In this section I turn to 14 point defects in crystals that contain zirconium. Their maximum shift of a host atom and outward shift of the neighbours, as listed below, come from calculations with PET-OMat-S that I carried out in UPET.

<table>
<tr><th>crystal</th><th>crystal structure</th><th>defect</th><th>max. shift of a host atom (Å)</th><th>mean outward shift of neighbours (Å)</th></tr>
<tr><td>Zr3TaC4</td><td>R-3m</td><td>Zr vacancy (site 2 of 2), cell of 31 atoms</td><td>0.085</td><td>0.084</td></tr>
<tr><td>Zr4HfC2N3</td><td>R-3m</td><td>Zr vacancy (site 2 of 2), cell of 29 atoms</td><td>0.132</td><td>0.119</td></tr>
<tr><td>ZrN</td><td>rock salt</td><td>Zr vacancy, cell of 53 atoms</td><td>0.080</td><td>0.080</td></tr>
<tr><td>SrZrN2</td><td>R-3m</td><td>Sr vacancy, cell of 51 atoms</td><td>0.151</td><td>0.117</td></tr>
<tr><td>BaSrZrHfO6</td><td>P4/mmm</td><td>Hf-on-Zr antisite, cell of 40 atoms</td><td>0.019</td><td>-0.013</td></tr>
<tr><td>Zr2AlN</td><td>P6_3/mmc</td><td>N vacancy, cell of 31 atoms</td><td>0.050</td><td>0.047</td></tr>
<tr><td>Zr5Al2C3</td><td>R-3m</td><td>C vacancy (site 1 of 2), cell of 29 atoms</td><td>0.080</td><td>0.074</td></tr>
<tr><td>Zr2Sb</td><td>I4/mmm</td><td>Zr vacancy (5-fold site), cell of 29 atoms</td><td>0.118</td><td>-0.092</td></tr>
<tr><td>ZrTiN2</td><td>R-3m</td><td>Ti vacancy, cell of 27 atoms</td><td>0.121</td><td>0.115</td></tr>
<tr><td>ZrHfAl4C5</td><td>R3m</td><td>Hf-on-Al antisite (site 1 of 4), cell of 33 atoms</td><td>0.182</td><td>0.071</td></tr>
<tr><td>ZrHfSe4</td><td>R-3m</td><td>Se vacancy (next to 3 Hf, 3 Se and 1 Zr), cell of 23 atoms</td><td>0.728</td><td>-0.219</td></tr>
<tr><td>Zr2Ag</td><td>I4/mmm</td><td>Zr vacancy, cell of 26 atoms</td><td>0.122</td><td>-0.033</td></tr>
<tr><td>Zr2AlC</td><td>P6_3/mmc</td><td>Zr-on-Al antisite, cell of 32 atoms</td><td>0.198</td><td>0.015</td></tr>
<tr><td>Zr4Co7Si6</td><td>Im-3m</td><td>Si-on-Co antisite (6-fold site), cell of 34 atoms</td><td>0.089</td><td>0.089</td></tr>
</table>

I can see no clear relation between outward shift of the neighbours and maximum shift of a host atom in this table. The mean maximum shift of a host atom is 0.265 Å for the 4 crystals that contain hafnium and 0.109 Å for all the others.